**Surface energy and work function of films that contain indium**

The table lists the surface energy and work function of 16 films that contain indium. All values were calculated with PBE in CP2K.

| crystal | crystal structure | film | surface energy (J/m²) | work function (eV) |
|---|---|---|---|---|
| YIn2N3(001) | Immm | 19.9 Å | 1.9 | 4.9 |
| InCuTe2(010) | C2/m | 8.3 Å | 0.3 | 4.7 |
| In2Ni(101) | I4/mcm | 6.3 Å | 0.7 | 4.2 |
| La2InCu2(101) | P4/mbm | 5.3 Å | 0.9 | 2.7 |
| In2Ag(101) | I4/mcm | 6.7 Å | 0.5 | 3.9 |
| InTe(001) | rock salt | 12.6 Å | 0.2 | 4.3 |
| ScInN2(110) | P4/mmm | 9.1 Å | 0.9 | 3.9 |
| AlInPt(110) | half-Heusler | 4.4 Å | 0.9 | 4.0 |
| InTl(10-10) | R-3m | 7.0 Å | 0.3 | 3.8 |
| LaInPt(10-10) | P-62m | 20.2 Å | 1.1 | 3.0 |
| In3Pd2(10-10) | P-3m1 | 8.0 Å | 1.0 | 4.2 |
| Al3InCu2(110) | Fmm2 | 8.7 Å | 0.9 | 4.3 |
| Zr2InNi2(100) | P4/mbm | 7.2 Å | 1.9 | 3.7 |
| InAgO2(10-10) | R-3m | 4.8 Å | 1.4 | 5.6 |
| InAu2Sb(010) | P2_1/m | 8.6 Å | 0.3 | 4.3 |
| Mg3ZnIn2(010) | P-62m | 19.9 Å | 0.5 | 3.8 |

InAgO2(10-10) has the largest work function, 5.6 eV. La2InCu2(101) has the smallest work function, 2.7 eV. The surface energy does not follow the work function in any clear way here.